I ran 7 crystals of space group R3 through Quantum ESPRESSO at the PBEsol level. The table gives their mean nearest-neighbour distance and degree of spin polarisation near the Fermi level.

| crystal | mean nearest-neighbour distance (Å) | degree of spin polarisation (%) |
|---|---|---|
| Cr2AlCuTe6 | 2.68 | 27.04 |
| Cr2AlCuSe6 | 2.48 | 51.70 |
| Cr2GaCuSe6 | 2.41 | 54.34 |
| Cr3FeSi4 | 2.28 | 8.35 |
| V2MnRuO6 | 1.94 | 94.40 |
| TiFe3O6 | 1.92 | 94.94 |
| ScTiAl2O6 | 1.91 | 99.99 |

Cr2AlCuTe6 has the largest mean nearest-neighbour distance, at 2.68 Å. ScTiAl2O6 has the smallest, at 1.91 Å. Crystals with a higher degree of spin polarisation near the Fermi level mostly have a smaller mean nearest-neighbour distance. It's a tendency, not a rule. Cr2AlCuSe6 and Cr3FeSi4 go against this. Cr2AlCuSe6 has the higher degree of spin polarisation near the Fermi level of the two (51.70 % against 8.35 %), but its mean nearest-neighbour distance is larger: 2.48 Å against 2.28 Å.